## Mean nearest-neighbour distance and surface energy across films with (10-10) faces

The table below lists the mean nearest-neighbour distance and surface energy of 8 films with (10-10) faces, calculated with SevenNet-l3i5 in SevenNet.

\begin{tabular}{lrrrr}
\hline
crystal & crystal structure & film & mean nearest-neighbour distance (Å) & surface energy (J/m²) \\
\hline
InAgO2(10-10) & R-3m & 4.8 Å & 2.071 & 1.186 \\
GaN(10-10) & wurtzite & 5.5 Å & 1.862 & 1.395 \\
FeGe(10-10) & P6/mmm & 15.6 Å & 2.443 & 0.953 \\
MgO(10-10) & wurtzite & 11.4 Å & 1.950 & 1.242 \\
Mg5Ge(10-10) & R32 & 7.8 Å & 2.838 & 0.436 \\
MgTe(10-10) & P6\_3mc & 4.0 Å & 2.733 & 0.219 \\
Ti(10-10) & P6/mmm & 10.6 Å & 2.617 & 1.641 \\
Al(10-10) & hcp & 14.8 Å & 2.802 & 0.667 \\
\hline
\end{tabular}

The table suggests that the surface energy generally runs against the mean nearest-neighbour distance: crystals whose mean nearest-neighbour distance is larger mostly have a surface energy that is lower. Ti(10-10) is one case that doesn't fit. Its mean nearest-neighbour distance of 2.617 Å is larger than the 2.071 Å of InAgO2(10-10). Its surface energy of 1.641 J/m² is higher than the 1.186 J/m² of InAgO2(10-10). Splitting the table into the 3 crystals that contain magnesium and those that do not, we find mean values of the surface energy of 0.632 J/m² and 1.168 J/m² respectively. In the table, Ti(10-10) has the highest surface energy and MgTe(10-10) the lowest, with values of 1.641 J/m² and 0.219 J/m² respectively.